The table below lists the maximum gap near the Fermi level, maximum atomic spin moment and distance to the site's neighbours of 10 arsenic-doped crystals, all calculated with r2SCAN in the unnamed plane-wave code.

```
crystal    crystal structure                             defect  max. gap near the Fermi level (eV)  max. spin moment of an atom (μB)  mean distance to neighbours (Å)
La3SO3                   R-3         As-doped, cell of 28 atoms                                 0.7                              0.02                           3.0617
Cd3Se2S                   Cm         As-doped, cell of 36 atoms                                 0.6                              0.30                           2.6290
Mg2ZnSe2S             Cmc2_1         As-doped, cell of 48 atoms                                 2.0                              0.36                           2.5804
TiO2                    Pnma         As-doped, cell of 24 atoms                                 0.6                              0.42                           2.4805
Ga6Se5S                    –  As-doped, sheet, cell of 36 atoms                                 1.7                              0.22                           2.3957
ZnAg2SiO4                 Pc         As-doped, cell of 32 atoms                                 0.2                              0.20                           2.3544
MgO                rock salt         As-doped, cell of 54 atoms                                 3.6                              0.37                           2.2600
Ni2SiO4               spinel         As-doped, cell of 56 atoms                                 1.0                              1.68                           1.8342
MnCN2                   R-3m         As-doped, cell of 32 atoms                                 1.4                              4.39                           1.7164
SrRuP2O8                C2/m         As-doped, cell of 36 atoms                                 0.9                              1.25                           1.6922
```

The largest maximum atomic spin moment in the table belongs to As-doped MnCN2 (4.39 μB), the smallest to As-doped La3SO3 (0.02 μB). On the whole, the distance to the site's neighbours is smaller where the maximum atomic spin moment is larger. This is a tendency, not a strict law. As-doped Mg2ZnSe2S is an exception: its maximum atomic spin moment is larger than that of As-doped ZnAg2SiO4 (0.36 μB against 0.20 μB), yet its distance to the site's neighbours is larger, 2.5804 Å against 2.3544 Å. Averaged over the 4 crystals that contain sulfur, the maximum atomic spin moment comes to 0.23 μB, compared with 1.39 μB for the rest.